## Comparing mean nearest-neighbour distance, surface energy and minimum direct gap across films with (001) faces

This table lists the mean nearest-neighbour distance, surface energy and minimum direct gap of 12 films with (001) faces. The values were calculated with PBE in VASP 6.6.1.

| crystal | crystal structure | film | mean nearest-neighbour distance (Å) | surface energy (J/m²) | minimum direct gap (eV) |
|---|---|---|---|---|---|
| MgO(001) | Pm-3n | 9.4 Å | 1.9322 | 2.18 | 0.69 |
| MgTiO3(001) | C2/m | 11.8 Å | 1.9133 | 0.73 | 2.42 |
| Ta3N5(001) | Cmcm | 5.2 Å | 1.9419 | 1.78 | 0.86 |
| RuTe2(001) | Pa-3 | 6.5 Å | 2.5865 | 0.77 | 0.35 |
| LaLuO3(001) | Pnma | 5.8 Å | 2.1745 | 1.13 | 3.16 |
| SnO2(001) | Pbcn | 5.3 Å | 2.0249 | 1.22 | 0.81 |
| SiO2(001) | P4_12_12 | 10.7 Å | 1.6005 | 1.90 | 3.68 |
| KIO4(001) | I4_1/a | 13.0 Å | 1.9775 | 0.13 | 2.42 |
| SnSiO4(001) | P2_1 | 9.4 Å | 1.7019 | 0.35 | 2.54 |
| ZnSb(001) | Pbca | 12.3 Å | 2.6373 | 0.26 | 0.59 |
| MgC2(001) | I4/mmm | 5.6 Å | 1.5760 | 1.03 | 3.36 |
| Al2Ga2SiO8(001) | C2/m | 15.0 Å | 1.8154 | 1.49 | 1.67 |

Crystals with a larger minimum direct gap tend to have a smaller mean nearest-neighbour distance. This is a general trend and not a strict rule. One exception can be seen when LaLuO3(001) is compared with MgO(001). LaLuO3(001) has the larger minimum direct gap, 3.16 eV against 0.69 eV. But its mean nearest-neighbour distance is larger, 2.1745 Å against 1.9322 Å. Among these crystals, the minimum direct gap is largest for SiO2(001), with 3.68 eV. It is smallest for RuTe2(001), with 0.35 eV.